For 11 crystals of three elements, the table shows the band gaps. These were obtained from GLLB-SC calculations in GPAW. These calculations start from structures relaxed with r2SCAN+D3(BJ). The mean atomic mass follows directly from the formula. No calculation is needed for it.

```
crystal           band gap (eV)  mean atomic mass (u)
NbS2Cl2 (C2/m)            2.448                 45.59
Ga4SeS3 (Cm)              2.420                 56.76
Mo2SeS3 (P2_1/m)          1.270                 61.18
Ga2SeS (R3m)              2.239                 62.62
CdSnO2 (P4mm)             1.183                 65.78
Sn3Se2S4 (P-1)            2.040                 71.37
SnSeS (C2/m)              1.769                 76.58
W2SeS3 (P2_1/m)           1.472                 90.47
Ga4Te3Se (Pm)             0.929                 92.58
HfSeS (C2/m)              1.367                 96.51
BiSbTe3 (C2/m)            0.594                142.71
```

The table shows an inverse link. A larger band gap mostly comes with a lower mean atomic mass. Sn3Se2S4 and Mo2SeS3 go against this tendency. The band gap of Sn3Se2S4 is larger, 2.040 eV against 1.270 eV. Yet its mean atomic mass is higher, 71.37 u against 61.18 u. The band gap ranges from 0.594 eV for BiSbTe3 to 2.448 eV for NbS2Cl2. Among the crystals, 8 contain sulfur. Their mean band gap is 1.878 eV, against 0.902 eV for the rest.